Crystals with the fcc structure and their calculated Fermi velocity, linear thermal expansion coefficient at 300 K and entropy at 298 K

This table reports calculated Fermi velocity, linear thermal expansion coefficient at 300 K and entropy at 298 K for 9 crystals with the fcc structure. The calculations were made with LDA in VASP.

| crystal | mean Fermi velocity (×10⁵ m/s) | linear thermal expansion at 300 K (×10⁻⁶/K) | entropy at 298 K (J/(K·mol of atoms)) |
|---|---|---|---|
| Mn | 4.285 | 8.69 | 29.3 |
| Rh | 6.461 | 7.26 | 30.3 |
| Cu | 11.188 | 13.23 | 30.7 |
| Tc | 7.118 | 7.75 | 34.6 |
| Pd | 3.087 | 9.59 | 35.0 |
| Ag | 14.366 | 15.00 | 40.1 |
| Y | 3.979 | 9.41 | 44.4 |
| Au | 13.454 | 13.45 | 47.1 |
| Pb | 14.682 | 22.01 | 61.7 |

Crystals with a higher entropy at 298 K mostly have a larger linear thermal expansion coefficient at 300 K as well. Y does not fit this tendency: its entropy at 298 K is higher than that of Cu (44.4 J/(K·mol of atoms) against 30.7 J/(K·mol of atoms)), yet its linear thermal expansion coefficient at 300 K is smaller (9.41 ×10⁻⁶/K against 13.23 ×10⁻⁶/K). Rh and Cu have nearly the same entropy at 298 K (30.3 J/(K·mol of atoms) and 30.7 J/(K·mol of atoms)), yet their linear thermal expansion coefficients at 300 K differ clearly: 7.26 ×10⁻⁶/K against 13.23 ×10⁻⁶/K. Of the crystals in the table, Pb has the largest linear thermal expansion coefficient at 300 K (22.01 ×10⁻⁶/K) and Rh the smallest (7.26 ×10⁻⁶/K).